## Crystals of four elements: volume per atom and density

Values of volume per atom and density for 10 crystals of four elements are given below. They were computed with VASP using PBE. The mean atomic mass listed for each crystal follows directly from its formula.

| crystal | structure | volume per atom (Å³) | mean atomic mass (u) | density (g/cm³) |
|---|---|---|---|---|
| TiMoBC2 | I-4m2 | 9.31 | 36 | 6.4 |
| ZrAl3B3N | P-62m | 12.33 | 27 | 3.7 |
| KNaBi2O6 | P4/mmm | 15.31 | 58 | 6.2 |
| AlIn2B2As | Cm | 19.81 | 59 | 4.9 |
| SiGeTe2S2 | I4/mmm | 23.15 | 70 | 5.0 |
| ScAl2Sb2As | P6/mmm | 23.35 | 70 | 4.9 |
| BeCdTeSe | P4/mmm | 23.48 | 82 | 5.8 |
| Si3Bi2TeSe2 | I4/mmm | 24.70 | 98 | 6.6 |
| Rb2AlAuBr6 | Fm-3m | 31.69 | 87 | 4.6 |
| Na3Be2GaSb3 | P6/mmm | 37.09 | 58 | 2.6 |

Volume per atom: maximum 37.09 Å³ for Na3Be2GaSb3, minimum 9.31 Å³ for TiMoBC2. The data show a general tendency for mean atomic mass to increase as volume per atom increases. One exception: volume per atom is 37.09 Å³ for Na3Be2GaSb3 and 23.15 Å³ for SiGeTe2S2, while mean atomic mass is 58 u for Na3Be2GaSb3 and 70 u for SiGeTe2S2, so the mean atomic mass of Na3Be2GaSb3 is lower despite its larger volume per atom. Mean volume per atom: 13.82 Å³ for the 3 crystals that contain boron, 25.54 Å³ for the rest. These calculations do not show whether all of these crystals can be made. Some exist only on paper.